# Surface energy and mean nearest-neighbour distance of films with (0001) faces

The table below lists the surface energy and mean nearest-neighbour distance of 11 films with (0001) faces. I calculate all values with MEAM in LAMMPS 22 Jul 2025.

```
crystal,crystal structure,film,surface energy (J/m²),mean nearest-neighbour distance (Å)
Ir(0001),hcp,6.7 Å,2.751,2.71
Rh(0001),hcp,11.0 Å,2.529,2.68
Co(0001),hcp,12.1 Å,2.099,2.47
MnFe2Ni9(0001),P-3m1,12.1 Å,1.819,2.48
Ni(0001),hcp,8.2 Å,1.599,2.49
CoCu2(0001),P-3m1,19.0 Å,1.238,2.52
Ag(0001),hcp,4.7 Å,0.814,2.80
LiMg2(0001),P6_3/mmc,15.1 Å,0.716,3.01
Al(0001),hcp,11.7 Å,0.548,2.83
Li(0001),hcp,12.7 Å,0.369,3.04
Pb(0001),hcp,17.5 Å,0.354,3.44
```

The surface energy is highest for Ir(0001), at 2.751 J/m², and lowest for Pb(0001), at 0.354 J/m². As a rule, though not a strict one, a crystal with a higher surface energy has a smaller mean nearest-neighbour distance.

Compare Ir(0001) with MnFe2Ni9(0001). The surface energy is 2.751 J/m² for Ir(0001) and 1.819 J/m² for MnFe2Ni9(0001). The mean nearest-neighbour distance is 2.71 Å and 2.48 Å. So Ir(0001) has the higher surface energy and yet the larger mean nearest-neighbour distance. One more counterexample involves Ni(0001) and Rh(0001). For Ni(0001) the surface energy is 1.599 J/m², and for Rh(0001) it is 2.529 J/m², so Rh(0001) has the higher surface energy, but the mean nearest-neighbour distance of Rh(0001) (2.68 Å) is larger than that of Ni(0001) (2.49 Å).